For 7 crystals that contain niobium, we calculated the shear modulus and volume per atom with rev-vdW-DF2, using CP2K. The results are collected in the table below.

| crystal | structure | shear modulus (GPa) | volume per atom (Å³) |
|---|---|---|---|
| NbP | I4_1md | 110.1 | 15.98 |
| TaNbP2 | Imm2 | 114.5 | 15.94 |
| ZrNbCN | P4/mmm | 179.0 | 11.83 |
| HfNbCN | P4/mmm | 185.4 | 11.50 |
| NbN | NiAs type | 185.7 | 10.97 |
| TiNbCN | P4/mmm | 195.2 | 10.46 |
| HfNbC2 | P4/mmm | 205.5 | 11.80 |

In most cases, the crystal with the larger volume per atom has the lower shear modulus. Compare HfNbC2 and NbN: HfNbC2 has a larger volume per atom, 11.80 Å³ against 10.97 Å³, and still its shear modulus of 205.5 GPa is higher than the 185.7 GPa of NbN. Splitting the table helps here: 4 crystals contain carbon, with a mean shear modulus of 191.3 GPa, while the other crystals average 136.8 GPa. At the top of the range in shear modulus sits HfNbC2 with 205.5 GPa, and at the bottom NbP with 110.1 GPa.